### Table of volume per atom and shear modulus for crystals that contain niobium

For 12 crystals that contain niobium, the volume per atom and shear modulus were computed with PET-OMAD-S using UPET, and the results are collected in the following table.

```
crystal,structure,volume per atom (Å³),shear modulus (GPa)
TiNbC2,P2/m,10.47,153.85
Ta3NbC4,C2/m,10.96,152.13
HfNb2Mo3N6,P-6m2,10.24,147.30
TaNbC2,P4/mmm,10.98,142.41
Nb6CN5,C2/m,10.65,138.51
NbW5,Cmmm,15.98,106.12
NbWC,P3m1,13.00,97.19
Nb2AsP,Cm,16.39,85.39
TaNbSi,Fmmm,15.92,74.08
NbZn3,Cu3Au type,14.58,70.76
NbPtSi2,Pmmm,14.28,60.57
Ti6TaNb5Al12,I4mm,16.10,56.28
```

The volumes per atom roughly run against the shear moduli, with the smaller volumes per atom found mostly among the crystals of higher shear modulus. Compare NbW5 and NbPtSi2: the shear modulus is higher for NbW5 (106.12 GPa against 60.57 GPa), whereas the volume per atom of NbW5 is larger (15.98 Å³ against 14.28 Å³). This does not follow the tendency.